For 6 crystals of space group Imm2 that contain carbon, the table gives the lattice parameter b and lattice parameter a. These values come from calculations with rev-vdW-DF2, carried out in CP2K.

```json
[
  {"crystal": "ZrHf4C4N", "b (Å)": 4.6186, "a (Å)": 3.272},
  {"crystal": "ZrHf4CN4", "b (Å)": 4.5532, "a (Å)": 3.224},
  {"crystal": "TiTaVC3", "b (Å)": 4.3212, "a (Å)": 3.053},
  {"crystal": "Si2SnC3", "b (Å)": 3.1494, "a (Å)": 2.824},
  {"crystal": "TiSi2C3", "b (Å)": 3.0721, "a (Å)": 2.800},
  {"crystal": "TaSi2C3", "b (Å)": 3.0870, "a (Å)": 2.791}
]
```

On the whole, crystals with a larger lattice parameter b also have a larger lattice parameter a, though the pattern is not without exceptions. TaSi2C3 does not fit this tendency: its lattice parameter b is larger than that of TiSi2C3 (3.0870 Å against 3.0721 Å), yet its lattice parameter a is smaller (2.791 Å against 2.800 Å).

The mean lattice parameter a is 2.805 Å for the 3 crystals that contain silicon and 3.183 Å for all the others. The largest lattice parameter a in the table belongs to ZrHf4C4N, at 3.272 Å, and the smallest to TaSi2C3, at 2.791 Å.